**Calculated density and volume per atom of crystals that contain sulfur**

The table below lists the density and volume per atom of 12 crystals that contain sulfur, as calculated with PBEsol in the unnamed code. The mean atomic mass is given by the composition and is therefore independent of the calculations reported here.

| crystal | structure | density (g/cm³) | mean atomic mass (u) | volume per atom (Å³) |
|---|---|---|---|---|
| ScGeBiTe2S2 | Pmm2 | 5.54 | 92.3 | 27.664 |
| Mg4Cd4TeSe3S4 | Imm2 | 4.15 | 65.0 | 26.014 |
| Zn4Te3S | Pmm2 | 5.50 | 84.5 | 25.517 |
| ZnAu2SnS4 | I-42m | 6.64 | 88.3 | 22.094 |
| HfVSn2S8 | C2/m | 4.59 | 60.3 | 21.827 |
| Zn2SeS | P-4m2 | 4.84 | 60.4 | 20.738 |
| AlInS3 | R3c | 4.11 | 47.6 | 19.250 |
| CuAu2PS4 | I-4 | 6.72 | 77.1 | 19.042 |
| NaLiS2 | P3m1 | 2.06 | 23.5 | 18.962 |
| ZrTiS4 | P-4m2 | 3.94 | 44.6 | 18.797 |
| NiCu3Se2S2 | Cmm2 | 5.32 | 58.9 | 18.383 |
| NiWS4 | P2/c | 6.50 | 61.8 | 15.798 |

Of the crystals in the table, ScGeBiTe2S2 has the largest volume per atom, at 27.664 Å³, and NiWS4 the smallest, at 15.798 Å³. In general, the larger the volume per atom, the higher the mean atomic mass, with some exceptions. The comparison of AlInS3 with NiWS4 runs against this tendency. Although the volume per atom of AlInS3 is larger, at 19.250 Å³ compared with 15.798 Å³, its mean atomic mass of 47.6 u is lower than the 61.8 u of NiWS4. Taking separately the 3 crystals that contain tellurium, one obtains a mean volume per atom of 26.398 Å³. The other crystals give a mean of 19.432 Å³.